A look at minimum optical phonon frequency and longitudinal speed of sound across crystals with the antifluorite structure

Below you'll find the minimum optical phonon frequency and longitudinal speed of sound of 15 crystals with the antifluorite structure. Everything was calculated in VASP at the PBE level.

| crystal | min. optical phonon at Γ (cm⁻¹) | longitudinal speed of sound (km/s) |
|---|---|---|
| Ru2P | 198.0 | 5.9 |
| Li2S | 317.9 | 7.2 |
| Ir2Sb | 146.8 | 4.3 |
| Al2Au | 218.9 | 4.6 |
| Li2Te | 246.6 | 3.9 |
| Mg2Pt | 192.8 | 4.0 |
| Al2Cu | 254.6 | 6.5 |
| Hg2Sn | 54.6 | 1.9 |
| Zn2Pt | 157.8 | 3.5 |
| Ir2P | 177.3 | 5.1 |
| Mg2Sn | 183.8 | 4.6 |
| Mg2Si | 256.0 | 7.7 |
| Na2S | 181.8 | 5.4 |
| Mg2Pb | 164.6 | 3.4 |
| Be2B | 482.5 | 12.2 |

Be2B has the highest longitudinal speed of sound here, 12.2 km/s. At the other end is Hg2Sn, with 1.9 km/s. There's a general trend here: the higher the longitudinal speed of sound, the higher the minimum optical phonon frequency, more or less. Ir2P and Li2Te don't follow the trend. The longitudinal speed of sound of Ir2P is 5.1 km/s, that of Li2Te 3.9 km/s, yet Ir2P has the lower minimum optical phonon frequency: 177.3 cm⁻¹ against 246.6 cm⁻¹.